## Table of elastic constant C11, formation energy, Poisson's ratio and elastic constant C12 for crystals that contain aluminium

The elastic constant C11, formation energy, Poisson's ratio and elastic constant C12 shown here for 16 crystals that contain aluminium come from SevenNet-0 calculations run in SevenNet.

<table>
<tr><th>crystal</th><th>structure</th><th>C11 (GPa)</th><th>formation energy (eV/atom)</th><th>Poisson's ratio</th><th>C12 (GPa)</th></tr>
<tr><td>Al2In2SbAs3</td><td>R3m</td><td>76.99</td><td>-0.28</td><td>0.33</td><td>36.5</td></tr>
<tr><td>Al7Sb2P5</td><td>R3m</td><td>114.95</td><td>-0.46</td><td>0.33</td><td>52.2</td></tr>
<tr><td>ZnAl3</td><td>P6_3/mmc</td><td>94.88</td><td>0.02</td><td>0.40</td><td>61.3</td></tr>
<tr><td>MnAlInCu</td><td>P4mm</td><td>115.83</td><td>-0.07</td><td>0.40</td><td>72.5</td></tr>
<tr><td>Zr3Hf4Al</td><td>P-6m2</td><td>118.22</td><td>-0.11</td><td>0.44</td><td>92.0</td></tr>
<tr><td>CaAl2SnO6</td><td>R-3</td><td>278.82</td><td>-2.63</td><td>0.28</td><td>97.7</td></tr>
<tr><td>ThAlRh</td><td>P-62m</td><td>133.01</td><td>-0.94</td><td>0.43</td><td>104.2</td></tr>
<tr><td>AlGa3In2N6</td><td>P3m1</td><td>262.10</td><td>-0.41</td><td>0.31</td><td>119.9</td></tr>
<tr><td>Ba2TaAlO6</td><td>Fm-3m</td><td>217.45</td><td>-3.03</td><td>0.28</td><td>124.3</td></tr>
<tr><td>AlCoNi</td><td>P3m1</td><td>265.73</td><td>-0.18</td><td>0.34</td><td>136.7</td></tr>
<tr><td>AlIn3C2O2</td><td>P3m1</td><td>151.29</td><td>-0.28</td><td>0.43</td><td>137.9</td></tr>
<tr><td>AlGaIn2O6</td><td>P-6m2</td><td>255.35</td><td>-2.03</td><td>0.32</td><td>139.9</td></tr>
<tr><td>LuSc2AlO6</td><td>R3</td><td>308.61</td><td>-3.42</td><td>0.30</td><td>146.9</td></tr>
<tr><td>Sc2Al3In2N7</td><td>R3m</td><td>299.44</td><td>-0.90</td><td>0.31</td><td>148.9</td></tr>
<tr><td>Al2CoPt</td><td>P4/mmm</td><td>180.83</td><td>-0.81</td><td>0.40</td><td>151.5</td></tr>
<tr><td>Al2CuPtRu2</td><td>P4/mmm</td><td>193.01</td><td>-0.46</td><td>0.39</td><td>161.7</td></tr>
</table>

In most cases, the crystals whose Poisson's ratio is higher also have a higher formation energy. One exception is ThAlRh: its Poisson's ratio is higher than that of Al2In2SbAs3 (0.43 against 0.33), yet its formation energy is lower (-0.94 eV/atom against -0.28 eV/atom).